Crystals of two elements: volume per atom and density of states near the Fermi level

For 13 crystals of two elements, the table gives the volume per atom and density of states near the Fermi level. These are calculated values, obtained with r2SCAN+D3(BJ) in the unnamed code.

| crystal | structure | volume per atom (Å³) | DOS within 0.2 eV of the Fermi level (states/eV per atom) |
|---|---|---|---|
| AgPd3 | I4/mmm | 15.15 | 1.27 |
| Ti2In | P6_3/mmc | 18.03 | 1.16 |
| Ru3Mo | P6_3/mmc | 13.81 | 0.89 |
| NbRh | P4/mmm | 15.41 | 0.77 |
| NbO2 | R3m | 12.26 | 0.73 |
| PdSe2 | Pnnm | 20.44 | 0.54 |
| W2N3 | P6_3/mmc | 11.12 | 0.35 |
| AgAu3 | I4/mmm | 17.12 | 0.26 |
| ZrTe2 | R-3m | 31.22 | 0.25 |
| ZrAl3 | I4/mmm | 16.95 | 0.25 |
| HfP | P6_3/mmc | 17.72 | 0.25 |
| In2Te3 | R-3m | 30.85 | 0.23 |
| SiC | NiAs type | 8.20 | 0.08 |

Of all the crystals in the table, ZrTe2 has the largest volume per atom, 31.22 Å³, and SiC the smallest, 8.20 Å³. In this table, the volume per atom and the density of states near the Fermi level show no clear relation to each other.